The table below lists the density of states near the Fermi level, Poisson's ratio and Young's modulus of 13 crystals of space group Pm-3m, as calculated with PBE in VASP 6.6.1.

```
crystal   DOS within 0.2 eV of the Fermi level (states/eV per atom)  Poisson's ratio  Young's modulus (GPa)
ScTi3N4                                                        0.39             0.21                 440.12
Zr4C3N                                                         0.20             0.20                 415.73
Sc3HfN4                                                        0.15             0.19                 410.01
ZrRu3C                                                         0.31             0.25                 398.20
ZrHf3N4                                                        0.32             0.26                 389.60
Zr3NbN4                                                        0.42             0.26                 373.48
Ti3AuC                                                         0.53             0.23                 274.22
ScRh3B                                                         0.67             0.29                 253.73
Nb3AlN4                                                        0.54             0.38                 202.43
Y3PbC                                                          0.47             0.20                 141.81
BaCd3O4                                                        0.14             0.33                  97.31
GaBi3Br3                                                       0.43             0.39                  25.02
GaIn3Br3                                                       0.29             0.35                  20.31
```

For most pairs of crystals in the table, the one with the higher Poisson's ratio has the lower Young's modulus. ZrHf3N4 and Y3PbC illustrate that the relation is not strict: ZrHf3N4 has the higher Poisson's ratio of the two (0.26 against 0.20), yet the higher Young's modulus (389.60 GPa against 141.81 GPa).